**Calculated band gap and effective electron mass for crystals of space group P3**

Below are 7 crystals of space group P3. Their band gap and effective electron mass come from calculations with PBE, run in VASP.

| crystal | band gap (eV) | electron mass (mₑ) |
|---|---|---|
| HfSi2SnO8 | 3.34 | 1.024 |
| Si2SnCO8 | 2.62 | 0.819 |
| BaNa2MgPNO8 | 4.42 | 0.624 |
| SiGe2SnO8 | 2.95 | 0.549 |
| K3S2O | 1.42 | 0.484 |
| Si9SnC2 | 0.63 | 0.296 |
| AlGaInB3P3N3 | 0.50 | 0.260 |

The band gap is largest for BaNa2MgPNO8 (4.42 eV) and smallest for AlGaInB3P3N3 (0.50 eV). On the whole, a larger effective electron mass goes with a larger band gap in this table. A few crystals may not follow this. The tendency does not hold everywhere. Take HfSi2SnO8 and BaNa2MgPNO8. The effective electron mass of HfSi2SnO8 is 1.024 mₑ and that of BaNa2MgPNO8 is 0.624 mₑ, so HfSi2SnO8 has the larger effective electron mass. Even so, the band gap of HfSi2SnO8 is smaller than that of BaNa2MgPNO8, 3.34 eV compared with 4.42 eV.